## Calculated electron affinity, effective electron mass, minimum direct gap and ionisation energy for a set of single layers

Gathered in the table are 17 single layers, together with their electron affinity, effective electron mass, minimum direct gap and ionisation energy as calculated with VASP using LDA.

```
crystal   electron affinity (eV)  electron mass (mₑ)  minimum direct gap (eV)  ionisation energy (eV)
CuI                          2.7                0.30                      2.1                     4.8
PbS                          3.1                0.15                      1.5                     4.5
HfO2                         3.3                1.47                      5.2                     8.2
CdI2                         4.0                0.42                      2.6                     6.4
In2Se3                       4.4                0.17                      1.3                     5.6
Sc2GeTe4                     4.8                1.33                      1.0                     5.4
PtS2                         4.8                0.36                      1.9                     6.5
Sc2SnTe4                     4.8                0.81                      0.8                     5.1
NbSeI2                       4.8                0.31                      0.6                     5.4
PtSnSe4                      4.9                0.44                      1.2                     5.6
PtSnSeS3                     5.0                0.56                      1.6                     5.9
NbSI2                        5.0                0.29                      0.4                     5.4
PtSnS4                       5.1                0.49                      1.7                     6.2
PtO2                         5.5                1.37                      2.2                     7.1
ZrSnO4                       5.6                0.36                      3.1                     8.3
MoS3                         5.7                1.05                      0.8                     6.2
SnO2                         5.9                0.35                      3.5                     8.7
```

The minimum direct gap spans the range from 0.4 eV for NbSI2 to 5.2 eV for HfO2. Taken together, the entries show the minimum direct gap growing with the ionisation energy in most cases, so that a higher ionisation energy mostly goes with a larger minimum direct gap. One pair that goes against it is MoS3 and CuI. Although MoS3 has the higher ionisation energy, 6.2 eV compared with 4.8 eV, its minimum direct gap of 0.8 eV is smaller than the 2.1 eV of CuI. The 4 crystals that contain oxygen have a mean minimum direct gap of 3.5 eV, compared with 1.3 eV for the remainder. A similar ionisation energy does not guarantee a similar minimum direct gap: HfO2 and ZrSnO4, with 8.2 eV and 8.3 eV, have minimum direct gaps of 5.2 eV and 3.1 eV.